For 11 crystals that contain aluminium, the mean nearest-neighbour distance, maximum zone-centre phonon frequency without LO shift and density were calculated with MACE-MPA-0, using MACE 0.3.16. The results are collected in the table that follows.

| crystal | mean nearest-neighbour distance (Å) | max. phonon at Γ, no LO shift (cm⁻¹) | density (g/cm³) |
|---|---|---|---|
| HfAl4Si2GeO14 (Cm) | 1.7340 | 1090.18 | 4.329 |
| Al2GaBN4 (P3m1) | 1.7772 | 1022.17 | 4.068 |
| ZrAl2PbO6 (R32) | 1.9984 | 739.05 | 6.845 |
| Al5GaAg6O12 (P-31m) | 1.9966 | 669.94 | 6.185 |
| AlAu2BiO4 (P-3m1) | 2.0943 | 626.94 | 9.846 |
| Al2AsP (F-43m) | 2.4081 | 392.67 | 3.025 |
| AlGa3S6 (R3) | 2.4004 | 339.90 | 3.837 |
| AlGa3InSbAs4 (Cm) | 2.5217 | 323.72 | 4.931 |
| SrAlGe (P-6m2) | 2.8175 | 305.76 | 4.041 |
| AlSb2P3 (P-6m2) | 2.5140 | 303.43 | 3.936 |
| AlCu2Ru (P4/mmm) | 2.5650 | 259.44 | 8.205 |

Of all the entries, HfAl4Si2GeO14 shows the highest maximum zone-centre phonon frequency without LO shift and AlCu2Ru the lowest: 1090.18 cm⁻¹ against 259.44 cm⁻¹. As a rule, though not without exceptions, the maximum zone-centre phonon frequency without LO shift falls as the mean nearest-neighbour distance rises. The tendency does not hold everywhere. For ZrAl2PbO6, the mean nearest-neighbour distance is 1.9984 Å, above the 1.9966 Å of Al5GaAg6O12, but the maximum zone-centre phonon frequency without LO shift of ZrAl2PbO6, 739.05 cm⁻¹, is higher than that of Al5GaAg6O12, 669.94 cm⁻¹. A mean maximum zone-centre phonon frequency without LO shift of 781.53 cm⁻¹ is found for the 4 entries that contain oxygen, compared with 421.01 cm⁻¹ for the rest. Calculations of this kind cannot show whether all of these crystals can actually be made, and some of them exist only on paper.